Table of gap between filled and empty levels and maximum atomic spin moment for antimony-doped crystals that contain oxygen

Listed below are the gap between filled and empty levels and maximum atomic spin moment of 6 antimony-doped crystals that contain oxygen. All values were obtained from PBEsol calculations in SIESTA. Structural relaxation was carried out beforehand with PBE.

```
crystal     crystal structure                             defect  gap between filled and empty levels (eV)  max. spin moment of an atom (μB)
ZrTiO4                  I-4m2         Sb-doped, cell of 30 atoms                                     0.114                              0.20
TiSe2O6                P2_1/c         Sb-doped, cell of 36 atoms                                     0.091                              0.21
ZrTi2Pb3O9               Cmm2         Sb-doped, cell of 30 atoms                                     0.041                              0.26
Mg2GeSnO6                  R3         Sb-doped, cell of 40 atoms                                     0.000                              0.23
ZrHfGe2O8                 I-4         Sb-doped, cell of 24 atoms                                     0.000                              0.24
Mn2CrO6                     –  Sb-doped, sheet, cell of 36 atoms                                     0.000                              2.88
```

- For most pairs of crystals in the table, the one with the larger maximum atomic spin moment has the smaller gap between filled and empty levels.
- Sb-doped ZrTi2Pb3O9 and Sb-doped Mg2GeSnO6 do not follow this trend. Sb-doped ZrTi2Pb3O9 has the larger maximum atomic spin moment (0.26 μB against 0.23 μB), but its gap between filled and empty levels is larger (0.041 eV against 0.000 eV).
- The mean maximum atomic spin moment is 0.22 μB over the 3 entries that contain titanium and 1.12 μB over all other entries.